**Crystals of space group P-3m1: volume per atom and minimum direct gap**

The volume per atom and minimum direct gap below are computed values. We got them with HSE06 in VASP, for 9 crystals of space group P-3m1.

| crystal | volume per atom (Å³) | minimum direct gap (eV) |
|---|---|---|
| SrMg2Sb2 | 30.28 | 2.16 |
| SrMg2As2 | 24.96 | 2.34 |
| SrMg2P2 | 23.09 | 3.00 |
| SiGe | 21.31 | 1.47 |
| Mg4ZnHgO6 | 10.16 | 2.60 |
| Mg4ZnCdO6 | 9.99 | 3.90 |
| Li2SnN2 | 9.88 | 3.59 |
| Li2HfN2 | 9.76 | 3.92 |
| MgZn2O3 | 9.64 | 3.66 |

- Put the minimum direct gap next to the volume per atom. Mostly, when one goes up, the other goes down.
- But look at SrMg2As2 and SiGe. SrMg2As2 has the larger minimum direct gap, 2.34 eV against 1.47 eV. Yet its volume per atom is larger: 24.96 Å³ against 21.31 Å³.
- Here's a series where just one element moves down its group: SrMg2P2 3.00 eV, SrMg2As2 2.34 eV, SrMg2Sb2 2.16 eV. Each step lowers the minimum direct gap.
- The minimum direct gap runs from 1.47 eV for SiGe up to 3.92 eV for Li2HfN2.